This entry collects the minimum direct gaps of 10 crystals that contain fluorine. The values are results of GLLB-SC calculations performed with GPAW. All structures used here were first relaxed with r2SCAN. The mean atomic mass is not a result of the calculations. It follows directly from the chemical formula.

| crystal | structure | mean atomic mass (u) | minimum direct gap (eV) |
|---|---|---|---|
| BeF2 | P3_121 | 16 | 14.8 |
| Li3InF6 | Fm-3m | 25 | 9.7 |
| Ca2NF | P-3m1 | 28 | 4.1 |
| Rb2GeF6 | Fm-3m | 40 | 11.0 |
| SrF2 | P-62m | 42 | 12.5 |
| SrCdPF | P4/nmm | 63 | 2.6 |
| BiF3 | Fm-3m | 66 | 7.9 |
| BaZnAsF | P4/nmm | 74 | 0.5 |
| PbClF | P6_3/mmc | 87 | 5.8 |
| BaCdSbF | P4/nmm | 98 | 0.5 |

As a rule, the minimum direct gap and the mean atomic mass move in opposite directions in this table, although individual crystals may depart from this. The tendency does not hold for SrF2 and Li3InF6. With a minimum direct gap of 12.5 eV, SrF2 lies above Li3InF6 at 9.7 eV, yet the mean atomic mass of SrF2 is higher, with 42 u against 25 u.